# Table of formation energy, band gap and volume per atom, crystals that contain aluminium

6 crystals that contain aluminium are listed below with their formation energy, band gap and volume per atom. All values were calculated with PBE+D3(BJ) in CP2K.

| crystal | structure | formation energy (eV/atom) | band gap (eV) | volume per atom (Å³) |
|---|---|---|---|---|
| AlInBiAs | Pmm2 | -0.0461 | 0.000 | 30.13 |
| AlInBAs3 | Cm | -0.0551 | 0.360 | 21.04 |
| AlIn4Sb3As2 | Cm | -0.1153 | 0.000 | 31.36 |
| Al2GaInP4 | P3m1 | -0.4051 | 1.104 | 21.52 |
| Al3Ga2InN6 | Cm | -0.9123 | 2.097 | 11.67 |
| AlGaCu2O4 | P-3m1 | -1.6759 | 1.054 | 10.65 |

The 3 crystals that contain gallium have a mean band gap of 1.418 eV, the others one of 0.120 eV. Where the band gap is larger, the formation energy is usually lower. AlInBAs3 has a larger band gap than AlIn4Sb3As2 (0.360 eV against 0.000 eV). Its formation energy is nevertheless higher: -0.0551 eV/atom against -0.1153 eV/atom. As usual for PBE+D3(BJ), the calculated band gaps are likely smaller than measured ones.